Longitudinal speed of sound and Young's modulus of crystals that contain antimony

Calculations with PET-OMat-S in UPET gave longitudinal speed of sound and Young's modulus for 6 crystals that contain antimony, as tabulated below.

| crystal | longitudinal speed of sound (km/s) | Young's modulus (GPa) |
|---|---|---|
| AlGaIn4Sb6 (Pm) | 3.49 | 49 |
| Al2Ga2InSb5 (Cm) | 3.97 | 63 |
| Ga3InSb3As (Cm) | 3.85 | 65 |
| Al3InSb3As (Cm) | 4.35 | 66 |
| Al3GaSb4 (P-43m) | 4.46 | 73 |
| CaFeSbF (P4/nmm) | 4.87 | 73 |

Longitudinal speed of sound generally follows Young's modulus: crystals whose Young's modulus is higher mostly have a higher longitudinal speed of sound. Ga3InSb3As and Al2Ga2InSb5 do not fit this pattern. Young's modulus is higher for Ga3InSb3As (65 GPa against 63 GPa), while its longitudinal speed of sound is lower (3.85 km/s against 3.97 km/s).